# Computed substitution energy and change in volume per atom for a set of point defects in crystals that contain aluminium

Using r2SCAN as implemented in the unnamed code, we computed the substitution energy and change in volume per atom of 11 point defects in crystals that contain aluminium, and the table shows them side by side.

```json
[
  {"crystal": "AlRh", "crystal structure": "CsCl type", "defect": "Pt-doped, cell of 32 atoms", "substitution energy (eV)": 0.5, "change in volume (%)": 0.535},
  {"crystal": "Al3Ni2", "crystal structure": "P-3m1", "defect": "Co-doped, cell of 45 atoms", "substitution energy (eV)": 0.5, "change in volume (%)": -0.085},
  {"crystal": "Al2In5Sb3As4", "crystal structure": "R3m", "defect": "Zn-doped, cell of 42 atoms", "substitution energy (eV)": 0.6, "change in volume (%)": -0.476},
  {"crystal": "Al3Ru2", "crystal structure": "I4/mmm", "defect": "Ga-doped, cell of 45 atoms", "substitution energy (eV)": 0.6, "change in volume (%)": 0.027},
  {"crystal": "Al", "crystal structure": "hcp", "defect": "Cd-doped, cell of 48 atoms", "substitution energy (eV)": 0.9, "change in volume (%)": 0.927},
  {"crystal": "TiAl", "crystal structure": "C2/m", "defect": "Mg-doped, cell of 36 atoms", "substitution energy (eV)": 1.0, "change in volume (%)": 0.654},
  {"crystal": "ZnAlGaSe4", "crystal structure": "I-4", "defect": "Cd-doped, cell of 35 atoms", "substitution energy (eV)": 1.5, "change in volume (%)": 0.659},
  {"crystal": "LiZrAlPd", "crystal structure": "F-43m", "defect": "Na-doped, cell of 32 atoms", "substitution energy (eV)": 1.5, "change in volume (%)": 1.177},
  {"crystal": "Sr2TaAlO6", "crystal structure": "Fm-3m", "defect": "Ga-doped, cell of 40 atoms", "substitution energy (eV)": 3.3, "change in volume (%)": 1.056},
  {"crystal": "LiAlO2", "crystal structure": "P4_12_12", "defect": "Zn-doped, cell of 32 atoms", "substitution energy (eV)": 4.4, "change in volume (%)": 3.126},
  {"crystal": "Y3AlN4", "crystal structure": "R-3m", "defect": "Ge-doped, cell of 32 atoms", "substitution energy (eV)": 6.6, "change in volume (%)": 5.358}
]
```

Where the substitution energy is higher, the change in volume per atom is usually larger too. The rule does not hold for every pair. Zn-doped Al2In5Sb3As4 has a higher substitution energy than Pt-doped AlRh (0.6 eV against 0.5 eV), yet a smaller change in volume per atom (−0.476 % against 0.535 %). The largest change in volume per atom in the table belongs to Ge-doped Y3AlN4, at 5.358 %, and the smallest change in volume per atom to Zn-doped Al2In5Sb3As4, at −0.476 %.